# Table of work function and mean nearest-neighbour distance for films with (100) faces that contain indium

We calculated the work function and mean nearest-neighbour distance of 9 films with (100) faces that contain indium. The method was PBEsol, and the program was VASP 6.6.1.

```
crystal            crystal structure                     film  work function (eV)  mean nearest-neighbour distance (Å)
InAg(100)                          –   7 Å, In at the surface                4.25                                 2.90
Sc4InN5(100)                    C2/m                   13.8 Å                3.45                                 2.12
In10Au2Hg3(100)                    –   9 Å, Au at the surface                4.16                                 2.95
Na3Zn5In2Sb5(100)                  –  11 Å, In at the surface                4.35                                 2.82
Al6In4Ni5(100)                     –   8 Å, In at the surface                4.40                                 2.50
InSb(100)                       Imm2                   16.8 Å                4.23                                 3.03
YSc3In2N6(100)                  C2/m                    4.9 Å                4.23                                 2.18
Zr2InCo2(100)                 P4/mbm                   10.6 Å                3.63                                 2.58
In(100)                            –   8 Å, In at the surface                3.94                                 3.22
```

The work function is largest for Al6In4Ni5(100) (4.40 eV) and smallest for Sc4InN5(100) (3.45 eV). Knowing the mean nearest-neighbour distance of a crystal here does not tell us much about its work function.